Each row holds one of 8 gold vacancies, with its density of states near the Fermi level, maximum shift of a host atom, outward shift of the neighbours and defect formation energy as calculated by PBEsol in the unnamed plane-wave code.

| crystal | crystal structure | defect | DOS within 0.4 eV of the Fermi level (states/eV per atom) | max. shift of a host atom (Å) | mean outward shift of neighbours (Å) | defect formation energy (eV) |
|---|---|---|---|---|---|---|
| ThAu | Cmcm | Au vacancy, +1.5% biaxial strain in the (001) plane, cell of 23 atoms | 1.08 | 0.18 | −0.1 | 2.185 |
| MnAlFeAu | F-43m | Au vacancy, cell of 31 atoms | 0.71 | 0.42 | −0.3 | 1.321 |
| ThAl2Au2 | P4/nmm | Au vacancy (4-fold site), cell of 29 atoms | 0.50 | 0.24 | −0.2 | 2.025 |
| CoAu5Sn6 | P-3m1 | Au vacancy (site 3 of 3), cell of 35 atoms | 0.46 | 0.14 | −0.1 | 0.997 |
| SrGa2Au2 | P4/nmm | Au vacancy (4-fold site), cell of 29 atoms | 0.46 | 0.16 | −0.1 | 1.182 |
| AuSn | Cmcm | Au vacancy, −1.5% biaxial strain in the (11-20) plane, cell of 31 atoms | 0.37 | 0.16 | −0.1 | 0.075 |
| CuAu5Sn6 | R-3 | Au vacancy (site 3 of 3), cell of 23 atoms | 0.36 | 0.16 | −0.1 | 0.660 |
| AuO | C2/c | Au vacancy (next to 4 O), cell of 31 atoms | 0.30 | 0.53 | 0.3 | 1.105 |

As a rule, though not without exceptions, the density of states near the Fermi level is higher where the defect formation energy is higher. The Au vacancy in AuO breaks the pattern relative to the Au vacancy in AuSn. Its defect formation energy is higher (1.105 eV against 0.075 eV), while its density of states near the Fermi level is lower (0.30 states/eV per atom against 0.37 states/eV per atom). The density of states near the Fermi level ranges from 0.30 states/eV per atom for the Au vacancy in AuO to 1.08 states/eV per atom for the Au vacancy in ThAu.

The data set treats every defect as neutral and takes the pure elements as the source and sink of exchanged atoms.